Table of band gaps for crystals that contain nitrogen

For 10 crystals that contain nitrogen, the table gives the band gaps as we calculate them with HSE06+D3(BJ), using VASP 6.6.1. Before these calculations, PBE relaxes all crystal structures. Unlike the other columns, the mean atomic mass follows directly from the formula.

| crystal | band gap (eV) | mean atomic mass (u) |
|---|---|---|
| MgSnN2 (P-6m2) | 0.0 | 42.8 |
| Zn2SiSnN4 (Pc) | 2.7 | 41.7 |
| ZnGeN2 (R3m) | 0.3 | 41.5 |
| Al2Ga2P3N (Cm) | 1.8 | 37.5 |
| MgZn2N2 (P-3m1) | 1.3 | 36.6 |
| Zn2SiGeN4 (Pc) | 3.9 | 35.9 |
| ZnSiN2 (P3m1) | 1.9 | 30.4 |
| MgZn2Si3N6 (P31m) | 2.2 | 26.9 |
| Si5GeN8 (Pm) | 5.5 | 23.2 |
| AlN (wurtzite) | 5.4 | 20.5 |

Crystals with a higher mean atomic mass mostly have a smaller band gap. Zn2SiSnN4 and MgZn2N2 go against this tendency. The mean atomic mass of Zn2SiSnN4 is higher (41.7 u against 36.6 u), yet its band gap is larger (2.7 eV against 1.3 eV). We find nearly the same mean atomic mass for MgZn2N2 and Zn2SiGeN4, 36.6 u and 35.9 u, while their values of band gap, 1.3 eV and 3.9 eV, differ clearly.